I used GPAW with PBEsol to calculate the minimum direct gaps of 14 crystals that contain sulfur. The table collects the results. I did not calculate the mean atomic mass. It follows directly from the formula of each crystal.

```
crystal	mean atomic mass (u)	minimum direct gap (eV)
MgAl2S4 (Pnma)	30	2.96
Zn3Bi2S2Cl8 (C2/m)	64	2.74
Mg4Se3S (Pm)	46	2.67
MgZn2S3 (Pmn2_1)	42	2.34
MgZn3S4 (Pm)	44	2.28
Zn2Cd3S5 (Cm)	63	1.27
SrScCuS3 (Cmcm)	49	1.05
CdS (P3m1)	72	1.00
SnS2 (P6_222)	61	0.93
PtSn3Se2S6 (C2)	75	0.81
MgCd3S4 (P2_1/m)	61	0.65
Ba2ZrS4 (I4/mmm)	71	0.60
MgHg3S4 (Pm)	94	0.29
Zr2Hf2SeS7 (Cm)	70	0.22
```

Of the crystals listed, MgAl2S4 has the largest minimum direct gap (2.96 eV) and Zr2Hf2SeS7 the smallest minimum direct gap (0.22 eV). I find that a higher mean atomic mass usually goes with a smaller minimum direct gap here. One deviation concerns Zn3Bi2S2Cl8 and SrScCuS3: with 64 u against 49 u, Zn3Bi2S2Cl8 has the higher mean atomic mass, yet its minimum direct gap, 2.74 eV, is larger than the 1.05 eV of SrScCuS3.